How crystals of space group P-6m2 compare: density and mean nearest-neighbour distance

The table lists 11 crystals of space group P-6m2. For each one it gives the density and mean nearest-neighbour distance. All values were calculated with r2SCAN in VASP.

```
crystal   density (g/cm³)  mean nearest-neighbour distance (Å)
ScAuSi               8.44                                2.612
Cs2HfPCl             4.24                                3.070
TiTa                10.61                                2.895
Cs6IClO2             4.21                                3.049
Ga5Hg                7.77                                2.942
Th2Au3Pt            15.35                                2.885
TiCu2Mo              8.03                                2.662
Ag3Pd               10.71                                2.841
ZrMo3N4              8.56                                2.194
MgCdTe2              5.93                                3.005
Mn6NiIr             11.02                                2.402
```

- Cs2HfPCl has the largest mean nearest-neighbour distance in the table, at 3.070 Å. ZrMo3N4 has the smallest, at 2.194 Å.
- Sort the crystals by mean nearest-neighbour distance, and the density mostly falls as you go.
- Not every crystal fits. Th2Au3Pt has a larger mean nearest-neighbour distance than ZrMo3N4, 2.885 Å against 2.194 Å. Yet its density is higher, 15.35 g/cm³ against 8.56 g/cm³.
- TiTa and Th2Au3Pt nearly match in mean nearest-neighbour distance (2.895 Å and 2.885 Å). Their density values, 10.61 g/cm³ and 15.35 g/cm³, are far apart.